## Computed values of surface energy and mean nearest-neighbour distance for films that contain oxygen

For 9 films that contain oxygen, the surface energy and mean nearest-neighbour distance were computed at the SevenNet-0 level with SevenNet 0.13.0. The results are collected in the table.

| crystal | crystal structure | film | surface energy (J/m²) | mean nearest-neighbour distance (Å) |
|---|---|---|---|---|
| La2MgTiO6(010) | P2_1/c | 8.5 Å | 0.97 | 2.035 |
| Al2O3(10-11) | R-3c | 6.0 Å | 1.09 | 1.818 |
| MgZnO2(11-20) | P3m1 | 8.2 Å | 1.13 | 1.945 |
| BiPO4(001) | Cmcm | 14.4 Å | 0.30 | 1.685 |
| HfTiO4(001) | P2/c | 7.6 Å | 1.06 | 1.942 |
| ZnCdO2(010) | Pmc2_1 | 6.0 Å | 0.63 | 1.984 |
| CsO2(100) | I4/mmm | 6.7 Å | 0.16 | 1.909 |
| NbAlO4(100) | C2/m | 11.6 Å | 1.28 | 1.881 |
| AlAsN2O(010) | Cc | 11.6 Å | 1.44 | 1.748 |

Of all entries, the mean nearest-neighbour distance is largest for La2MgTiO6(010) (2.035 Å) and smallest for BiPO4(001) (1.685 Å). For these crystals, the surface energy cannot be judged from the mean nearest-neighbour distance, as no clear trend is seen.